# Data for crystals that contain niobium: calculated density, formation energy, volume per atom and density of states near the Fermi level

This table collects calculated density, formation energy, volume per atom and density of states near the Fermi level for 14 crystals that contain niobium. The method throughout is PBE+rVV10L, and the program is VASP.

| crystal | structure | density (g/cm³) | formation energy (eV/atom) | volume per atom (Å³) | DOS within 0.2 eV of the Fermi level (states/eV per atom) |
|---|---|---|---|---|---|
| NbAl3 | I4/mmm | 4.5 | -0.4256 | 15.912 | 0.14 |
| NbSi2 | P6_422 | 5.6 | -0.5900 | 14.721 | 0.39 |
| NbP | WC type | 6.5 | -1.0493 | 15.896 | 0.25 |
| NbN | zinc blende | 6.5 | -0.7167 | 13.664 | 0.70 |
| ZrNbC2 | P4/mmm | 7.1 | -0.7439 | 12.102 | 0.32 |
| Nb2VCN2 | I4/mmm | 7.4 | -0.9194 | 10.379 | 0.57 |
| NbGa3 | I4/mmm | 7.9 | -0.3366 | 15.896 | 0.16 |
| TaNbMoP3 | P-6 | 8.3 | -0.8972 | 15.370 | 0.43 |
| HfNbO4 | P-4m2 | 8.5 | -2.9351 | 10.975 | 0.68 |
| NbAg | CsCl type | 9.3 | 0.5280 | 17.863 | 0.86 |
| NbAg | R-3m | 9.5 | 0.2838 | 17.602 | 0.90 |
| NbAg | Cmmm | 9.5 | 0.2478 | 17.483 | 0.78 |
| Ta2Nb3 | R-3m | 11.8 | -0.0085 | 17.997 | 1.33 |
| TaNbW2 | P4/mmm | 15.8 | -0.0686 | 16.886 | 0.69 |

Broadly, the formation energy follows the volume per atom: a larger volume per atom mostly goes with a higher formation energy. NbP and NbN show an exception. The volume per atom is larger for NbP (15.896 Å³, against 13.664 Å³ for NbN), yet the formation energy of NbP is lower: -1.0493 eV/atom against -0.7167 eV/atom. The highest formation energy in the table belongs to NbAg (CsCl type) (0.5280 eV/atom). The lowest formation energy belongs to HfNbO4 (-2.9351 eV/atom).